Using HSE06 within the unnamed code, we calculated the transverse speed of sound and Poisson's ratio of 7 crystals that contain tin. The results are collected in the table.

\begin{tabular}{lrrr}
\hline
crystal & structure & transverse speed of sound (km/s) & Poisson's ratio \\
\hline
SiGe2Sn3N8 & Cm & 4.5 & 0.2496 \\
Si2GeSn3N8 & Cm & 4.5 & 0.2692 \\
Ba2TiSnO6 & Fm-3m & 4.0 & 0.2393 \\
BaSnO3 & cubic perovskite & 3.8 & 0.2363 \\
CeSnO4 & R-3m & 3.0 & 0.3616 \\
RhSn2 & fluorite & 2.0 & 0.3668 \\
PdSn2 & fluorite & 1.7 & 0.3781 \\
\hline
\end{tabular}

In general, the transverse speed of sound is lower where the Poisson's ratio is higher, although the relation is not strict. This tendency is not without exceptions. Although Si2GeSn3N8 has the higher Poisson's ratio (0.2692 against 0.2363 for BaSnO3), its transverse speed of sound of 4.5 km/s is higher than that of BaSnO3, 3.8 km/s. Among the crystals considered, PdSn2 has the highest Poisson's ratio (0.3781), while BaSnO3 has the lowest (0.2363).